Below are 7 films with (11-20) faces. For each, the table gives minimum direct gap and electron affinity, calculated with LDA in SIESTA. All structures come from an earlier relaxation with HSE06.

| crystal | crystal structure | film | minimum direct gap (eV) | electron affinity (eV) |
|---|---|---|---|---|
| Mg3N2(11-20) | R-3c | 10.8 Å | 0.7 | 2.1 |
| CuScO2(11-20) | R-3m | 8.0 Å | 2.3 | 2.3 |
| RbGaSbH(11-20) | P3m1 | 4.4 Å | 1.4 | 2.5 |
| BaMg2As2(11-20) | P-3m1 | 11.2 Å | 1.1 | 2.9 |
| MgSnPbSe3(11-20) | P3m1 | 4.1 Å | 1.9 | 3.4 |
| ZnHgS2(11-20) | R3m | 4.0 Å | 2.2 | 3.9 |
| ZnInAsSe(11-20) | R3m | 16.7 Å | 0.8 | 4.5 |

In this table, minimum direct gap and electron affinity show no clear relation. At the top of the range is CuScO2(11-20), with the largest minimum direct gap: 2.3 eV. At the bottom is Mg3N2(11-20), with 0.7 eV.